### A look at minimum direct gap, ionisation energy and electron affinity in films that contain oxygen

Collected below are 10 films that contain oxygen and their minimum direct gap, ionisation energy and electron affinity, each value the result of a PBE calculation in Quantum ESPRESSO. Structural relaxation was done beforehand, with r2SCAN.

```
crystal         crystal structure    film  minimum direct gap (eV)  ionisation energy (eV)  electron affinity (eV)
Sr2PdO3(001)                 Immm  19.1 Å                     0.45                    2.74                    2.54
MgZnO2(11-20)               P-6m2   7.0 Å                     2.39                    4.76                    3.38
Cs2O(11-20)                  R-3m  10.3 Å                     0.82                    2.22                    1.44
ZrSiGe2O8(010)               Cmmm   9.6 Å                     1.93                    6.81                    4.88
Y2O3(010)                    Pccn  18.2 Å                     2.11                    3.88                    1.80
NaLaO2(11-20)                R-3m   5.4 Å                     1.76                    3.35                    1.59
ZrSeO(100)                 P4/nmm   9.1 Å                     1.07                    5.20                    4.13
ZrO2(010)                  P2_1/c   7.8 Å                     2.02                    3.68                    1.66
In2O3(100)                   C2/m   5.8 Å                     0.82                    6.26                    5.44
PbSO3(010)                 P2_1/m   8.0 Å                     2.60                    5.94                    3.42
```

As a rule, electron affinity and ionisation energy rise together in this table. Sr2PdO3(001) and ZrO2(010) go against this tendency. Sr2PdO3(001) has the larger electron affinity (2.54 eV against 1.66 eV), yet its ionisation energy is lower than that of ZrO2(010): 2.74 eV compared with 3.68 eV. Looking at ionisation energy alone, ZrSiGe2O8(010) leads with 6.81 eV, and Cs2O(11-20) trails with 2.22 eV.